We consider 18 point defects in crystals that contain carbon. Their defect formation energy and density of states near the Fermi level were computed in VASP at the PBEsol level and are listed below.

```json
[
  {"crystal": "Ti3SiC2", "crystal structure": "P6_3/mmc", "defect": "Ti vacancy (6-fold site), cell of 47 atoms", "defect formation energy (eV)": 7.796, "DOS within 0.4 eV of the Fermi level (states/eV per atom)": 0.271},
  {"crystal": "ZrNb3C4", "crystal structure": "R-3m", "defect": "Nb vacancy (site 1 of 2), cell of 31 atoms", "defect formation energy (eV)": 6.274, "DOS within 0.4 eV of the Fermi level (states/eV per atom)": 0.305},
  {"crystal": "Ti4CN3", "crystal structure": "Cmmm", "defect": "Ti vacancy (next to 1 C and 5 N), cell of 31 atoms", "defect formation energy (eV)": 4.603, "DOS within 0.4 eV of the Fermi level (states/eV per atom)": 0.306},
  {"crystal": "Ta3Nb2C5", "crystal structure": "C2/m", "defect": "N interstitial, cell of 31 atoms", "defect formation energy (eV)": 3.693, "DOS within 0.4 eV of the Fermi level (states/eV per atom)": 0.311},
  {"crystal": "Zr5Al2C3", "crystal structure": "R-3m", "defect": "C-on-Al antisite, cell of 30 atoms", "defect formation energy (eV)": 3.307, "DOS within 0.4 eV of the Fermi level (states/eV per atom)": 0.374},
  {"crystal": "Ti2CN", "crystal structure": "R-3m", "defect": "N vacancy, cell of 31 atoms", "defect formation energy (eV)": 2.939, "DOS within 0.4 eV of the Fermi level (states/eV per atom)": 0.326},
  {"crystal": "Ta6AlSiC4", "crystal structure": "P-6m2", "defect": "Al interstitial, cell of 49 atoms", "defect formation energy (eV)": 2.877, "DOS within 0.4 eV of the Fermi level (states/eV per atom)": 0.383},
  {"crystal": "Hf3MoC4", "crystal structure": "R-3m", "defect": "Mo-on-Hf antisite (site 1 of 2), cell of 32 atoms", "defect formation energy (eV)": 2.221, "DOS within 0.4 eV of the Fermi level (states/eV per atom)": 0.273},
  {"crystal": "Hf4CN2", "crystal structure": "Cmme", "defect": "C-on-N antisite (site 2 of 2), cell of 28 atoms", "defect formation energy (eV)": 1.967, "DOS within 0.4 eV of the Fermi level (states/eV per atom)": 0.464},
  {"crystal": "Ge7C", "crystal structure": "P-43m", "defect": "Ge vacancy (next to 4 Ge), cell of 31 atoms", "defect formation energy (eV)": 1.625, "DOS within 0.4 eV of the Fermi level (states/eV per atom)": 0.277},
  {"crystal": "Hf2TaC3", "crystal structure": "P-3m1", "defect": "C vacancy (next to 6 Hf), cell of 23 atoms", "defect formation energy (eV)": 1.379, "DOS within 0.4 eV of the Fermi level (states/eV per atom)": 0.236},
  {"crystal": "Si5C", "crystal structure": "P2/m", "defect": "Si interstitial, cell of 25 atoms", "defect formation energy (eV)": 1.286, "DOS within 0.4 eV of the Fermi level (states/eV per atom)": 0.168},
  {"crystal": "Si2GeC", "crystal structure": "Cm", "defect": "Si-on-C antisite (site 3 of 3), cell of 24 atoms", "defect formation energy (eV)": 0.371, "DOS within 0.4 eV of the Fermi level (states/eV per atom)": 0.134},
  {"crystal": "Si5C3", "crystal structure": "Pm", "defect": "Si vacancy (site 3 of 5), cell of 31 atoms", "defect formation energy (eV)": -0.124, "DOS within 0.4 eV of the Fermi level (states/eV per atom)": 0.115},
  {"crystal": "ZrHf2CN2", "crystal structure": "P-3m1", "defect": "O interstitial, cell of 25 atoms", "defect formation energy (eV)": -0.408, "DOS within 0.4 eV of the Fermi level (states/eV per atom)": 0.193},
  {"crystal": "Si3Ge2C", "crystal structure": "P3m1", "defect": "C vacancy, cell of 23 atoms", "defect formation energy (eV)": -1.218, "DOS within 0.4 eV of the Fermi level (states/eV per atom)": 0.206},
  {"crystal": "Si4SnC", "crystal structure": "Imm2", "defect": "Si-on-C antisite, cell of 30 atoms", "defect formation energy (eV)": -1.510, "DOS within 0.4 eV of the Fermi level (states/eV per atom)": 0.238},
  {"crystal": "Zr4C3N", "crystal structure": "Pm-3m", "defect": "N-on-C antisite, cell of 32 atoms", "defect formation energy (eV)": -2.176, "DOS within 0.4 eV of the Fermi level (states/eV per atom)": 0.218}
]
```

Among these crystals, the density of states near the Fermi level of the C-on-N antisite in Hf4CN2 is highest, namely 0.464 states/eV per atom. That of the Si vacancy in Si5C3 is lowest, namely 0.115 states/eV per atom. A trend is visible. Crystals with a higher density of states near the Fermi level mostly show a higher defect formation energy. Not every pair follows this. The C-on-N antisite in Hf4CN2 has a density of states near the Fermi level of 0.464 states/eV per atom, and the Ti vacancy in Ti3SiC2 one of 0.271 states/eV per atom. The defect formation energy of the C-on-N antisite in Hf4CN2 is lower, however, at 1.967 eV compared with 7.796 eV. Consider the 7 crystals that contain silicon. Their mean density of states near the Fermi level is 0.216 states/eV per atom. The remaining crystals average 0.298 states/eV per atom. We treat neutral defects only. The energies assume that atoms are exchanged with the pure elements.